Computed net spin moments per atom, crystals of two elements

The table lists net spin moments per atom for 14 crystals of two elements, calculated with WC in FLEUR MaX-R8.1. Structures were relaxed beforehand with PBE. Unlike the other columns, the mean atomic mass needs no calculation: the formula fixes it.

\begin{tabular}{lrrr}
\hline
crystal & structure & net moment per atom (μB) & mean atomic mass (u) \\
\hline
CoMo & R-3m & 0.000 & 77 \\
VSe & R-3m & 0.000 & 65 \\
VO & R-3m & 0.000 & 33 \\
VS & R-3m & 0.000 & 42 \\
CoRu11 & Pmm2 & 0.050 & 98 \\
MoO2 & P4\_2/mnm & 0.641 & 43 \\
FeBr2 & rutile & 1.333 & 72 \\
FeF2 & rutile & 1.333 & 31 \\
EuAl4 & I4/mmm & 1.391 & 52 \\
HoS & rock salt & 1.659 & 98 \\
Mn3Fe13 & P4/mmm & 1.906 & 56 \\
FeCo3 & Fm-3m & 1.967 & 58 \\
FeCo & R-3m & 2.066 & 57 \\
Fe13Co3 & P4/mmm & 2.280 & 56 \\
\hline
\end{tabular}

Mean net spin moment per atom: 1.814 μB for the 6 crystals that contain iron, 0.468 μB for the rest. This table shows no consistent relation between the mean atomic mass and the net spin moment per atom.